The table below lists the volume per atom and density of 8 crystals that contain magnesium, as calculated with r2SCAN+D3(BJ) in VASP. Unlike the other columns, the mean atomic mass was not calculated but derived from the formula.

<table>
<tr><th>crystal</th><th>structure</th><th>volume per atom (Å³)</th><th>density (g/cm³)</th><th>mean atomic mass (u)</th></tr>
<tr><td>MgZnO2</td><td>R-3m</td><td>9.4</td><td>5.383</td><td>30.42</td></tr>
<tr><td>MgF2</td><td>rutile</td><td>10.6</td><td>3.247</td><td>20.77</td></tr>
<tr><td>MgTiO3</td><td>P4mm</td><td>12.2</td><td>3.271</td><td>24.03</td></tr>
<tr><td>MgS</td><td>rock salt</td><td>17.2</td><td>2.725</td><td>28.18</td></tr>
<tr><td>Mg2Si</td><td>antifluorite</td><td>20.7</td><td>2.049</td><td>25.56</td></tr>
<tr><td>Mg2Ge</td><td>antifluorite</td><td>21.0</td><td>3.197</td><td>40.41</td></tr>
<tr><td>Mg2Sn</td><td>antifluorite</td><td>25.1</td><td>3.685</td><td>55.77</td></tr>
<tr><td>Mg2Pb</td><td>antifluorite</td><td>25.9</td><td>5.471</td><td>85.27</td></tr>
</table>

For most entries, a higher mean atomic mass is accompanied by a larger volume per atom. MgZnO2 and MgTiO3 run against this tendency. Although MgZnO2 has the higher mean atomic mass (30.42 u, compared with 24.03 u for MgTiO3), its volume per atom of 9.4 Å³ is smaller than the 12.2 Å³ of MgTiO3. Along Mg2Si 20.7 Å³, Mg2Ge 21.0 Å³, Mg2Sn 25.1 Å³, Mg2Pb 25.9 Å³, where only one element moves down its group, each step is accompanied by a rise in the volume per atom. The smallest volume per atom is obtained for MgZnO2, with 9.4 Å³, and the largest for Mg2Pb, with 25.9 Å³.